Calculations with PBE in the unnamed code give the maximum gap near the Fermi level, maximum shift of a host atom and defect formation energy of 11 point defects in crystals that contain oxygen, collected in the table below.

```
crystal    crystal structure                                               defect  max. gap near the Fermi level (eV)  max. shift of a host atom (Å)  defect formation energy (eV)
SrCdAg4O4                 C2           Ag vacancy (site 2 of 2), cell of 29 atoms                               0.649                            0.9                         0.791
Sc2O3                   C2/m                     O interstitial, cell of 31 atoms                               3.576                            0.7                         1.489
LiSiNO                Pca2_1                     O interstitial, cell of 33 atoms                               4.575                            0.4                         1.441
ZrHfTi2O8               Pmm2                    Zr interstitial, cell of 25 atoms                               2.137                            0.9                         1.701
Ba2AlSbO6             P4/mmm  O vacancy (next to 1 Al and 1 Sb), cell of 29 atoms                               1.253                            0.3                         2.483
Y2Si2O7                 C2/m                          Y vacancy, cell of 32 atoms                               4.973                            0.5                        14.359
YScTa2O8                  P2                     O interstitial, cell of 25 atoms                               3.740                            0.9                         1.371
SnSiO4               P-42_1m  O vacancy (next to 2 Si and 1 Sn), cell of 23 atoms                               1.704                            0.6                         3.833
CsNaH2O2                  Pm                    Na interstitial, cell of 49 atoms                               2.286                            1.0                         0.472
Mg2SiO4               spinel                          O vacancy, cell of 55 atoms                               3.016                            0.1                         6.168
Al3GaO6                   Cm            O vacancy (site 5 of 6), cell of 39 atoms                               2.329                            0.2                         6.354
```

Looking at maximum shift of a host atom alone, the Na interstitial in CsNaH2O2 leads with 1.0 Å, and the O vacancy in Mg2SiO4 trails with 0.1 Å. Where the maximum shift of a host atom is larger, the defect formation energy is mostly lower.

Not every pair fits. With a maximum shift of a host atom of 0.9 Å, the Zr interstitial in ZrHfTi2O8 is ahead of the O interstitial in LiSiNO at 0.4 Å, but its defect formation energy of 1.701 eV is higher than the 1.441 eV of the O interstitial in LiSiNO. The comparison of the Y vacancy in Y2Si2O7 with the O vacancy in Ba2AlSbO6 runs against the trend as well. Although the Y vacancy in Y2Si2O7 has the larger maximum shift of a host atom (0.5 Å versus 0.3 Å), the defect formation energy of the Y vacancy in Y2Si2O7, at 14.359 eV, is higher than the 2.483 eV found for the O vacancy in Ba2AlSbO6. On average, the maximum shift of a host atom comes to 0.4 Å for the 4 crystals that contain silicon, and to 0.7 Å for the rest. Only neutral defects are considered, and the energies count atoms as exchanged with the pure elements.